# Crystals that contain cobalt: maximum atomic spin moments

What follows is a table of maximum atomic spin moments for 11 crystals that contain cobalt, computed with RPBE in GPAW. The structures were not relaxed with the same method. That step had been done with PBE beforehand. Only the mean atomic mass is not a calculated value here. It is taken from the formula of each crystal.

```
crystal,structure,mean atomic mass (u),max. spin moment of an atom (μB)
Co6WMo,P-6m2,79.2,0.36
Co8Si3Ge,Pm,52.4,0.62
Ce2AlCo2As,P4mm,83.3,0.65
FeCoB2,Pmn2_1,34.1,1.26
CoNiCu,P3m1,60.4,1.73
CoRh,Imma,80.9,1.87
CoRh,R-3m,80.9,1.94
CoRh,Fd-3m,80.9,1.94
CoRh2Ir,Pmm2,114.2,1.95
MgCo2O3,P3m1,31.7,2.46
TiMn2Co4Sb,P4/mmm,64.4,3.40
```

TiMn2Co4Sb has the largest maximum atomic spin moment in the table, at 3.40 μB. The smallest maximum atomic spin moment belongs to Co6WMo, at 0.36 μB. The maximum atomic spin moment does not follow the mean atomic mass in any obvious way in this set.